Table of volume per atom and density for crystals that contain cadmium

All 15 crystals that contain cadmium in the table were calculated in UPET with PET-OMat-S+D3(BJ), and the volume per atom and density given are the resulting values.

| crystal | structure | volume per atom (Å³) | density (g/cm³) |
|---|---|---|---|
| ZnCd2Hg3Te3S3 | Cm | 29.1 | 6.53 |
| Cd2HgS3 | I-4m2 | 25.4 | 5.67 |
| ZnAl4CdSe8 | C2 | 24.4 | 4.46 |
| ZnCd3Te2Se2 | P3m1 | 30.1 | 5.63 |
| Cd3HgTe3Se | Cm | 33.3 | 6.24 |
| HgCdTe2 | Pmn2_1 | 34.9 | 6.75 |
| Cs2Cd3P2Se | P6/mmm | 54.3 | 2.84 |
| Zn2CdS3 | Imm2 | 21.2 | 4.43 |
| CdS | NiAs type | 20.3 | 5.90 |
| AlInCdTe4 | I-4 | 33.0 | 5.49 |
| CdHgS2 | P6_3mc | 25.6 | 6.12 |
| CdSnO3 | Pnma | 12.4 | 7.45 |
| MgCdSi2P4 | I-4 | 20.6 | 3.19 |
| Zn2CdHgS4 | P3m1 | 22.4 | 5.31 |
| Cs4CdAsP | R3m | 45.8 | 3.88 |

Across these crystals, the density and the volume per atom do not appear to be related in any obvious way. To get the density, divide the mean atomic mass (in u) by the volume per atom (in Å³) and multiply by 1.6605 to convert to g/cm³.